### Computed volume per atom and maximum atomic spin moment of crystals of space group Pmn2_1 that contain oxygen

We calculated the volume per atom and maximum atomic spin moment of 6 crystals of space group Pmn2_1 that contain oxygen with PBE+U in VASP 6.6.1. The table gives the values.

\begin{tabular}{lrr}
\hline
crystal & volume per atom (Å³) & max. spin moment of an atom (μB) \\
\hline
V2TlO5 & 16.5 & 1.0 \\
EuB4O7 & 8.7 & 6.7 \\
Na3Li2CoO4 & 12.0 & 3.0 \\
Co2AgAsO4 & 14.4 & 2.6 \\
NaV2O5 & 13.4 & 1.0 \\
KNbCr3O9 & 12.9 & 2.4 \\
\hline
\end{tabular}

Crystals with a larger maximum atomic spin moment mostly had a smaller volume per atom. Comparing Co2AgAsO4 with NaV2O5 went against the tendency: the maximum atomic spin moment of Co2AgAsO4 was larger (2.6 μB against 1.0 μB), yet its volume per atom was larger (14.4 Å³ against 13.4 Å³).